### Results for crystals of four elements: band gap and effective hole mass

The table lists the band gap and effective hole mass of 12 crystals of four elements, which we calculate with mBJ in VASP 6.6.1. Before these calculations, PBE relaxes all crystal structures. Unlike the other columns, the mean atomic mass follows directly from the formula.

```
crystal     structure  band gap (eV)  hole mass (mₑ)  mean atomic mass (u)
SnPbTeS           R3m          0.671           0.153                   121
ZnHgTeSe         P3m1          0.662           0.232                   118
Ga5Sb2As2P         Cm          0.780           0.144                    77
PbBiSbO6         P312          1.615           0.758                    70
Mg2Zn4Se5S       P3m1          2.901           0.645                    61
Ba3Ti2PbO9       Amm2          1.884           1.971                    57
AlGaIn6N8          Cm          1.174           0.412                    56
PbSbAsO6         P312          3.183           0.727                    56
Sr2HfTiO6        P4mm          2.807           1.614                    50
Zn2WMoO8          I-4          3.648           3.485                    45
NaLiNb2O6          R3          3.925           4.000                    31
ScAlGaN3         Cmcm          2.789           0.537                    31
```

Crystals with a larger band gap mostly have a larger effective hole mass as well. The tendency does not hold for Mg2Zn4Se5S and Ba3Ti2PbO9. Although Mg2Zn4Se5S has the larger band gap of the two, 2.901 eV against 1.884 eV, its effective hole mass of 0.645 mₑ is smaller than the 1.971 mₑ of Ba3Ti2PbO9. Averaged over the 6 crystals that contain oxygen, the band gap is 2.844 eV, against 1.496 eV for the remaining crystals. ZnHgTeSe gives the smallest band gap we find in this table, 0.662 eV, while NaLiNb2O6 gives the largest band gap, 3.925 eV.